Below are the density and lattice parameter a of 10 crystals with the fcc structure. None of these numbers comes from experiment. They were all calculated in UPET at the PET-OMat-S level.

```
crystal  density (g/cm³)   a (Å)
Cr                   7.3  3.6164
Pb                  10.6  5.0658
Ba                   3.5  6.3945
Er                   9.1  4.9550
V                    6.1  3.8145
Ta                  15.9  4.2286
W                   18.5  4.0390
Mo                  10.0  3.9973
Bi                  11.1  4.9964
Th                  12.1  5.0275
```

For Ba the lattice parameter a is 6.3945 Å. No crystal in the table goes above that. For Cr it is 3.6164 Å, and none goes below. Look at the density and lattice parameter a columns side by side. No clear trend appears in this set.